### Data on mean nearest-neighbour distance and net spin moment per atom for crystals of space group P6_3/mmc

Values of mean nearest-neighbour distance and net spin moment per atom are given for 19 crystals of space group P6_3/mmc. All were calculated with PBEsol in VASP.

```
crystal     mean nearest-neighbour distance (Å)  net moment per atom (μB)
MnSbO3                                     1.99                     0.795
NaNiO2                                     1.99                     0.245
TiMnN2                                     2.03                     0.561
TiClF                                      2.10                     0.347
BaCuO3                                     2.11                     0.200
Ti4CrN3                                    2.16                     0.284
KSmO2                                      2.36                     1.238
CoCuPt                                     2.45                     0.697
Co3Mo                                      2.46                     0.191
Ba2Mn2As2O                                 2.47                     1.371
NbMn2                                      2.48                     0.001
GaCo3                                      2.48                     0.952
MnNi2Sb                                    2.49                     1.030
Ba2Mn2Sb2O                                 2.52                     1.368
InCoCu                                     2.53                     0.358
HfMn2                                      2.53                     0.196
Ba2Mn2Bi2O                                 2.55                     1.378
RbCuCl3                                    2.61                     0.196
MgTi2                                      2.74                     0.254
```

Between mean nearest-neighbour distance and net spin moment per atom there is no evident correlation here. Along the series Ba2Mn2As2O 1.371 μB, Ba2Mn2Sb2O 1.368 μB, Ba2Mn2Bi2O 1.378 μB, the net spin moment per atom does not change monotonically down the group.